## Computed effective electron mass and minimum direct gap for crystals that contain zinc

For 11 crystals that contain zinc, the effective electron mass and minimum direct gap were computed with revPBE in SIESTA, and the results appear in the table. All crystal structures had been relaxed beforehand using PBE. Unlike the other columns, the mean atomic mass required no calculation beyond the formula.

| crystal | mean atomic mass (u) | electron mass (mₑ) | minimum direct gap (eV) |
|---|---|---|---|
| SrYTaZnO6 (F-43m) | 52 | 0.82 | 3.067 |
| MgZnGe2O6 (R3) | 33 | 0.27 | 2.956 |
| ZnHgC2O6 (R-3) | 39 | 0.76 | 2.868 |
| Zn2Al3GaO8 (Cm) | 29 | 0.30 | 2.408 |
| Ta2Zn2O7 (Fd-3m) | 55 | 0.31 | 2.240 |
| Zn2Al2O5 (P6_3/mmc) | 29 | 0.30 | 2.193 |
| MgZn5Se3S3 (P3m1) | 57 | 0.16 | 1.803 |
| Zn2Ga2O5 (P6_3/mmc) | 39 | 0.20 | 1.249 |
| ZnPbSeS (R3m) | 96 | 0.15 | 1.108 |
| Zn2In2O5 (P6_3/mmc) | 49 | 0.15 | 0.937 |
| Zn5TeSe2S2 (R3m) | 68 | 0.13 | 0.529 |

The effective electron mass ranged from 0.13 mₑ for Zn5TeSe2S2 to 0.82 mₑ for SrYTaZnO6. The minimum direct gap and the effective electron mass tended to go up together in this table. One exception was MgZnGe2O6 compared with Ta2Zn2O7. Its minimum direct gap was larger, at 2.956 eV versus 2.240 eV, but its effective electron mass, at 0.27 mₑ, was smaller than the 0.31 mₑ of Ta2Zn2O7. Averaged over the 3 crystals that contain sulfur, the effective electron mass came to 0.15 mₑ. For the others it was 0.39 mₑ.